The following table gathers 14 crystals that contain molybdenum. For each of them, the density of states near the Fermi level, formation energy and mean nearest-neighbour distance were obtained by calculation with LDA in VASP.

| crystal | structure | DOS within 0.2 eV of the Fermi level (states/eV per atom) | formation energy (eV/atom) | mean nearest-neighbour distance (Å) |
|---|---|---|---|---|
| WMoS2O2 | P-6m2 | 0.120 | -1.529 | 2.21 |
| Mo2N | I4_1/amd | 0.660 | -0.580 | 2.07 |
| CuMo | WC type | 0.707 | 0.347 | 2.63 |
| VMoP2 | P3m1 | 0.520 | -0.838 | 2.38 |
| TiMo2Si6 | C222 | 0.385 | -0.597 | 2.50 |
| AlIrWMo | Pmmm | 0.480 | -0.275 | 2.60 |
| Ti2TaMoSi4 | Pmm2 | 0.433 | -0.449 | 2.59 |
| Zr2HfMoSi4 | Pm | 0.546 | -0.766 | 2.53 |
| La2ScMo | Pmm2 | 1.405 | 0.473 | 2.93 |
| Re5Mo3 | P4/mmm | 0.877 | 0.165 | 2.67 |
| TiMo2 | CdI2 type | 0.985 | -0.150 | 2.66 |
| NbAl6Mo | C2/m | 0.416 | -0.360 | 2.66 |
| Mo2SiGe | Cmmm | 0.811 | 0.021 | 2.51 |
| TiMo3 | P2/m | 0.760 | -0.133 | 2.65 |

Of all the crystals in the table, La2ScMo has the highest density of states near the Fermi level, 1.405 states/eV per atom, and WMoS2O2 the lowest, 0.120 states/eV per atom. As a broad tendency, the crystals with the higher formation energy are also those with the higher density of states near the Fermi level, but the tendency admits exceptions. One departure from the rule is found in CuMo, whose formation energy of 0.347 eV/atom is higher than the -0.150 eV/atom of TiMo2, while its density of states near the Fermi level of 0.707 states/eV per atom is lower than the 0.985 states/eV per atom of TiMo2. Calculations of this kind do not show whether all of these crystals can be made, and some of them exist only on paper.